Calculated minimum direct gap, mean nearest-neighbour distance, isotopically pure lattice thermal conductivity at 300 K and formation energy of crystals that contain indium

The table below lists the minimum direct gap, mean nearest-neighbour distance, isotopically pure lattice thermal conductivity at 300 K and formation energy of 17 crystals that contain indium, all calculated with PBEsol in the unnamed code.

| crystal | minimum direct gap (eV) | mean nearest-neighbour distance (Å) | lattice thermal conductivity at 300 K, single isotopes (W/(m K)) | formation energy (eV/atom) |
|---|---|---|---|---|
| Al2Ga2InN5 (Imm2) | 1.485 | 1.9464 | 77.74 | -0.7763 |
| Ga5InN6 (P3m1) | 0.792 | 1.9572 | 103.59 | -0.4463 |
| Al2In3N5 (R3m) | 0.269 | 2.0053 | 46.99 | -0.4627 |
| InGaZnO4 (Imma) | 1.625 | 2.0189 | 13.55 | -1.6819 |
| AlInBP3 (Cm) | 0.599 | 2.1429 | 27.66 | -0.2257 |
| YSc2In2N5 (C2/m) | 1.451 | 2.2634 | 7.53 | -1.0900 |
| AlGa2InP4 (P3m1) | 0.996 | 2.3812 | 35.32 | -0.3705 |
| Al2GaInP4 (P3m1) | 1.070 | 2.3847 | 31.55 | -0.4158 |
| AlGaIn2P4 (P-4m2) | 1.259 | 2.4184 | 35.60 | -0.3329 |
| GaInAsP (Pmc2_1) | 0.482 | 2.4270 | 22.50 | -0.2647 |
| Ga2In5P7 (R3m) | 0.577 | 2.4665 | 26.64 | -0.2382 |
| Al3Ga2InAs6 (P3m1) | 0.343 | 2.4705 | 18.83 | -0.3339 |
| Al3GaIn2As6 (P3m1) | 0.267 | 2.4835 | 15.20 | -0.3039 |
| GaIn5AsP5 (Pmm2) | 0.438 | 2.5141 | 21.55 | -0.2221 |
| Al5InSb6 (C222) | 1.118 | 2.6776 | 17.49 | -0.1107 |
| InTlTe2 (I4/mcm) | 0.394 | 3.0080 | 0.49 | -0.3262 |
| KInTe2 (I4/mcm) | 1.144 | 3.0262 | 1.32 | -0.6783 |

- The mean nearest-neighbour distance and the isotopically pure lattice thermal conductivity at 300 K broadly move in opposite directions: the crystals with a larger mean nearest-neighbour distance are, for the most part, those with a lower isotopically pure lattice thermal conductivity at 300 K.
- Compare Ga2In5P7 with InGaZnO4: Ga2In5P7 has the larger mean nearest-neighbour distance, 2.4665 Å as against 2.0189 Å, and yet its isotopically pure lattice thermal conductivity at 300 K (26.64 W/(m K)) is higher than that of InGaZnO4 (13.55 W/(m K)).
- The isotopically pure lattice thermal conductivity at 300 K is highest for Ga5InN6 (103.59 W/(m K)) and lowest for InTlTe2 (0.49 W/(m K)).
- Splitting the table, the mean isotopically pure lattice thermal conductivity at 300 K is 58.96 W/(m K) for the 4 crystals that contain nitrogen and 20.59 W/(m K) for the remaining ones.